Below you will find 16 crystals that contain tin. Their Poisson's ratio, formation energy and shear modulus were calculated with PET-MAD-S 1.6, and UPET 0.3.1 was the program used. Unlike the other columns, the mean atomic mass comes from the formula alone, not from the calculations.

```
crystal	structure	Poisson's ratio	formation energy (eV/atom)	shear modulus (GPa)	mean atomic mass (u)
SnPb3	P-4m2	0.34	0.1481	12.49	185.1
MgSnTeSe	P3m1	0.42	-0.6465	5.23	87.4
Ti4PdPt3Sn4	P-43m	0.32	-0.8491	55.80	113.2
Be2SiSnSb3As	P1	0.24	-0.0378	38.06	75.6
SnPb3Te2Se2	R3m	0.28	-0.5324	20.52	144.2
Ge2SnN4	R3m	0.25	0.0328	128.96	45.7
BeAg2SnSe4	I-42m	0.34	-0.4328	19.33	82.4
Be2SiSnSb4	I-4	0.24	0.0142	34.97	81.5
CdSnP2	I-42d	0.31	-0.1819	26.07	73.3
Sn4Te3Se	Pm-3m	0.28	-0.2955	21.22	117.1
GeSn2N4	P2_1/m	0.36	0.1052	42.51	52.3
ZnBeGeSnP4	Ama2	0.23	-0.2530	47.25	48.7
PtSnSe4	Imma	0.25	-0.4346	23.50	104.9
Hf2SnN4	Imma	0.30	-1.1993	92.31	76.0
InCuAuSn	P3m1	0.39	-0.1092	18.34	123.5
Si10GeSn5	P2	0.26	0.1329	38.28	59.2
```

A quick scan shows that the shear modulus ranges from 5.23 GPa for MgSnTeSe up to 128.96 GPa for Ge2SnN4. One trend stands out: when the mean atomic mass is higher, the shear modulus is in most cases lower. Not every pair follows it. Compare Ti4PdPt3Sn4 and CdSnP2: the mean atomic mass of Ti4PdPt3Sn4 is 113.2 u, that of CdSnP2 is 73.3 u, but for the shear modulus we find 55.80 GPa for Ti4PdPt3Sn4 and 26.07 GPa for CdSnP2, so the shear modulus of Ti4PdPt3Sn4 is higher. Compare Be2SiSnSb3As and Hf2SnN4: their mean atomic mass is nearly the same (75.6 u and 76.0 u), but their shear modulus differs clearly (38.06 GPa and 92.31 GPa).